Results for crystals of space group P-4m2: band gaps

For 11 crystals of space group P-4m2, the band gaps were calculated with WC, using Elk, and are collected in the table below. All crystal structures had first been relaxed with PBEsol, and the calculations start from these. The mean atomic mass in the table is fixed by the formula of each crystal, so no calculation is needed for it.

| crystal | band gap (eV) | mean atomic mass (u) |
|---|---|---|
| SiSnC2 | 1.07 | 42.70 |
| GaInN2 | 0.28 | 53.14 |
| MgHgSe2 | 0.53 | 95.71 |
| GaInSb2 | 0.00 | 107.02 |
| GaInP2 | 0.86 | 61.62 |
| NbAlO4 | 2.26 | 30.65 |
| MgCdSe2 | 1.39 | 73.66 |
| HfTiO4 | 2.38 | 48.39 |
| GaInAs2 | 0.00 | 83.60 |
| InBSb2 | 0.00 | 92.29 |
| GaAlAs2 | 0.91 | 61.64 |

Along the series GaInN2 0.28 eV, GaInP2 0.86 eV, GaInAs2 0.00 eV, GaInSb2 0.00 eV, where one element moves down its group, the band gap does not change in one direction throughout. As a tendency, a higher mean atomic mass goes with a smaller band gap. A few crystals may depart from it. The trend does not hold for MgCdSe2 and GaInN2. Although MgCdSe2 has the higher mean atomic mass, 73.66 u compared with 53.14 u, its band gap of 1.39 eV is larger than that of GaInN2, 0.28 eV. The 5 crystals that contain indium have a mean band gap of 0.23 eV. For the others, the mean is 1.42 eV.

Measured band gaps are usually larger than those obtained with WC.